# Computed minimum optical phonon frequency and minimum direct gap of crystals of space group Pnma

The table below lists minimum optical phonon frequency and minimum direct gap for 17 crystals of space group Pnma. These are calculated values, obtained with PBEsol using Quantum ESPRESSO 7.5.

| crystal | min. optical phonon at Γ (cm⁻¹) | minimum direct gap (eV) |
|---|---|---|
| BaHfTe3 | -31.27 | 0.195 |
| CsPbBr3 | 17.96 | 2.860 |
| PbF2 | 22.79 | 4.461 |
| TlAgSe | 23.15 | 0.558 |
| BaI2 | 24.23 | 3.144 |
| SnS | 36.57 | 0.784 |
| NaTaO3 | 61.33 | 2.685 |
| Sr2Si | 61.76 | 0.260 |
| YHO2 | 73.64 | 4.923 |
| KNaS | 79.21 | 2.564 |
| SrH2 | 80.66 | 3.671 |
| LaScO3 | 90.39 | 3.979 |
| LiMgAs | 92.97 | 1.259 |
| Ca2Si | 94.74 | 0.147 |
| NaSbO3 | 102.50 | 1.446 |
| ZnSiO3 | 140.22 | 3.800 |
| LiMgN | 160.75 | 2.303 |

YHO2 has the largest minimum direct gap, at 4.923 eV, while Ca2Si has the smallest, at 0.147 eV. I could not see any consistent connection between the minimum direct gaps and the minimum optical phonon frequencies in this set. Splitting the table helps here: the 5 crystals that contain oxygen average 3.367 eV in minimum direct gap, the others 1.851 eV. If you see a negative number among the phonon frequencies, read it as an imaginary frequency. That tells you the structure is not stable as it stands.